This memo reports the density and volume per atom of 8 crystals of three elements. All values were calculated with PBE using the unnamed plane-wave code.

```
crystal   structure  density (g/cm³)  volume per atom (Å³)
Be3TeSe2       P3m1              4.1                  21.1
Na4BeHg2       P3m1              4.5                  26.5
Al2GaSb3     P6_3mc              4.5                  30.1
GeSbTe3      P6/mmm              4.8                  39.6
Sc2Ta3O      I4/mmm              9.5                  18.9
Eu2BeAs2     P4/mmm              4.8                  32.0
RbAgS2       P6/mmm              2.7                  40.3
Sr2NbH4      I4/mmm              3.6                  17.7
```

From these data, no systematic connection between density and volume per atom can be identified. For reference, density is given by the mean atomic mass over the volume per atom. Expressing mass in u and volume in Å³ and multiplying by 1.6605 yields the density in g/cm³. Of the crystals in the table, Sc2Ta3O has the highest density, at 9.5 g/cm³, and RbAgS2 has the lowest, at 2.7 g/cm³.